**Calculated formation energy and band gap for crystals that contain oxygen**

The formation energy and band gap of 9 crystals that contain oxygen were computed in VASP at the PBEsol level and are listed here. Band gaps calculated with PBEsol are usually smaller than measured ones.

```
crystal     structure  formation energy (eV/atom)  band gap (eV)
Nb3N2O3        Cmc2_1                      -1.871          0.000
Ba3Ti2TaO9       Cmmm                      -3.177          0.000
HfMoO5             Cm                      -2.629          1.622
Y2Ti2S3O3       P-4m2                      -2.274          0.000
Y4SO5        P2_12_12                      -3.320          2.966
Ba3SrCaO5          Cm                      -2.709          2.214
Hf2BO            R-3m                      -1.677          0.000
Ca2ZnCl2O2     I4/mmm                      -2.301          1.894
FeCoO2          P-3m1                      -0.736          0.000
```

The highest formation energy in the table belongs to FeCoO2, at -0.736 eV/atom, and the lowest to Y4SO5, at -3.320 eV/atom. As the band gap increases, the formation energy mostly decreases. The tendency fails for Ca2ZnCl2O2 and Ba3Ti2TaO9. Although Ca2ZnCl2O2 has the larger band gap, 1.894 eV against 0.000 eV, its formation energy of -2.301 eV/atom is higher than the -3.177 eV/atom of Ba3Ti2TaO9.